Results for crystals of space group P-6m2: volume per atom and formation energy

The table gives volume per atom and formation energy of 13 crystals of space group P-6m2. These are calculated values, obtained with PBE in Quantum ESPRESSO 7.5. Mean atomic mass comes from the chemical formula, not from the calculations.

```
crystal    volume per atom (Å³)  mean atomic mass (u)  formation energy (eV/atom)
Sc2AlBi3                   27.8                 124.0                       -0.29
Cs4SnPI3                   58.5                 118.0                       -1.06
PdRu4Si                    14.1                  89.8                        0.18
Fe2TeSe                    17.9                  79.6                        0.04
TaNb2N3                    10.9                  68.1                       -1.16
ZrHfMo2N4                  11.1                  64.7                       -0.91
Lu2GaInO6                  13.0                  63.0                       -2.64
Co2SeS                     13.5                  57.2                       -0.16
Y2Be3As4                   22.0                  56.1                       -0.53
ZnSnN2                     13.3                  53.0                        0.31
Ni7Si4                     11.6                  47.6                       -0.48
NbAl6Mo                    15.6                  43.8                       -0.18
ZrSiO4                     23.7                  30.6                       -3.02
```

The mean atomic mass does not follow the formation energy in any clear way in this set. The formation energy of ZnSnN2 is the highest in the set (0.31 eV/atom). The formation energy of ZrSiO4 is the lowest (-3.02 eV/atom).